Calculations with PET-OMat-S in UPET were made for 13 crystals that contain fluorine, and the mean nearest-neighbour distance and elastic constant C12 obtained from them are listed below.

```
crystal	mean nearest-neighbour distance (Å)	C12 (GPa)
MnPbPF (P4/nmm)	2.396	366.11
VCrCl2F6 (Fm-3m)	2.184	84.93
KNiF3 (cubic perovskite)	2.203	43.17
CaClF (P4/nmm)	2.579	32.00
K2InCoF6 (Fm-3m)	2.281	31.17
HfNiF6 (Fm-3m)	2.004	30.27
CsCaF3 (cubic perovskite)	2.481	24.61
BaClF (P4/nmm)	2.877	22.66
Cs2NaYF6 (Fm-3m)	2.425	21.97
RbCaF3 (cubic perovskite)	2.445	21.75
KCaF3 (cubic perovskite)	2.426	19.53
Cs4CrPtF12 (R-3m)	2.215	10.71
NiPtF6 (R-3)	1.977	6.16
```

- Between the elastic constant C12 and the mean nearest-neighbour distance, no clear relation could be made out for these crystals.
- The highest elastic constant C12 in the table was that of MnPbPF, 366.11 GPa, and the lowest was that of NiPtF6, 6.16 GPa.
- The elastic constant C12 increased step by step along the series KCaF3 19.53 GPa, RbCaF3 21.75 GPa, CsCaF3 24.61 GPa, in which one element moved down its group and nothing else changed.

Calculations of this kind did not show whether all of these crystals could be made, and some of them existed only on paper.